Point defects in crystals that contain tungsten: maximum shift of a host atom, density of states near the Fermi level and outward shift of the neighbours

Calculations with r2SCAN in the unnamed code gave the maximum shift of a host atom, density of states near the Fermi level and outward shift of the neighbours of 13 point defects in crystals that contain tungsten. The table shows the results.

```
crystal     crystal structure                                                           defect  max. shift of a host atom (Å)  DOS within 0.4 eV of the Fermi level (states/eV per atom)  mean outward shift of neighbours (Å)
Ti3WSi3Ge                  Pm  Si vacancy (next to 4 Ge, 2 Si, 4 Ti and 2 W), cell of 31 atoms                          0.415                                                        0.6                                 -0.08
NbWMo                    P3m1                                     Mo vacancy, cell of 26 atoms                          0.166                                                        0.6                                 -0.04
Ta4Ru3W                I4/mmm                      Ru vacancy (14-fold site), cell of 31 atoms                          0.066                                                        0.7                                 -0.04
W2MoSi4Ge2               Fmm2                                     Ge vacancy, cell of 26 atoms                          0.220                                                        0.4                                 -0.04
Ti5Ru4W                P4/mmm                                      W vacancy, cell of 39 atoms                          0.043                                                        0.5                                 -0.02
Nb2Co9W                   R3m                       Co vacancy (site 3 of 3), cell of 35 atoms                          0.118                                                        0.9                                 -0.02
V4W3                   I4/mmm                  V-on-W antisite (8-fold site), cell of 35 atoms                          0.022                                                        1.1                                 -0.01
TiW2CN2                 P-6m2                               W-on-Ti antisite, cell of 24 atoms                          0.021                                                        0.1                                 -0.01
NbW2Mo2C5                P3m1                       C vacancy (next to 6 Mo), cell of 39 atoms                          0.043                                                        0.3                                  0.03
Ti3Al2W3C4              P-3m1                       Ti vacancy (6-fold site), cell of 47 atoms                          0.051                                                        0.4                                  0.03
TaWO4                 P-42_1m                                      W vacancy, cell of 23 atoms                          0.285                                                        0.3                                  0.19
IrWO4                  I4_1md                                      W vacancy, cell of 23 atoms                          0.379                                                        0.3                                  0.21
WMoSi4C6                 P3m1                        C vacancy (site 2 of 6), cell of 47 atoms                          0.647                                                        0.3                                  0.22
```

The C vacancy in WMoSi4C6 has the largest maximum shift of a host atom in the table, 0.647 Å. The W-on-Ti antisite in TiW2CN2 has the smallest, 0.021 Å. There is no clear trend between the maximum shift of a host atom and the density of states near the Fermi level among these crystals.